# Crystals of space group I-4m2: formation energy and mean nearest-neighbour distance

This table covers 9 crystals of space group I-4m2. For each crystal it gives formation energy and mean nearest-neighbour distance. The values come from SevenNet-l3i5 calculations run in SevenNet 0.13.0.

```
crystal     formation energy (eV/atom)  mean nearest-neighbour distance (Å)
Zn5TeSe4                        −0.660                               2.5112
GaSb                             0.042                               2.8830
HfTiSi2O8                       −2.973                               1.7098
Hf2NbMoN4                       −1.209                               2.2087
NaLaTa2O7                       −2.931                               2.0524
AlGa2SbAs2                      −0.310                               2.5327
WMoN                            −0.181                               2.0850
GeBi2S4                         −0.222                               2.7716
CeFeCoGe2                       −0.556                               2.5095
```

The mean nearest-neighbour distance ranges from 1.7098 Å for HfTiSi2O8 to 2.8830 Å for GaSb. Sorting by formation energy gives a rough picture of the mean nearest-neighbour distance. Crystals with a higher formation energy mostly also have a larger mean nearest-neighbour distance. WMoN and Zn5TeSe4 are an example of an exception. Although the formation energy of WMoN is higher, at −0.181 eV/atom against −0.660 eV/atom, its mean nearest-neighbour distance is smaller, at 2.0850 Å against 2.5112 Å.